# Table of band gaps for crystals of two elements

For 9 crystals of two elements, the band gaps were calculated with PBE+U using Quantum ESPRESSO, and the results are collected below. Lattice parameters and atomic positions were fixed at the values from a PBE relaxation. The listed mean atomic mass derives from composition alone, not from the calculations.

```
crystal          mean atomic mass (u)  band gap (eV)
MgO (rock salt)                 20.15           4.53
TiO2 (P4_2/mnm)                 26.62           2.27
TiO2 (P3_121)                   26.62           3.66
TiO2 (C2/m)                     26.62           3.18
TiO2 (I4_1/amd)                 26.62           2.59
TiO2 (fluorite)                 26.62           1.65
TiO2 (rutile)                   26.62           2.14
TiO2 (Pnma)                     26.62           3.44
ZnO (rock salt)                 40.69           1.03
```

Values of band gap range from 1.03 eV for ZnO to 4.53 eV for MgO. Crystals with a higher mean atomic mass tend to have a smaller band gap.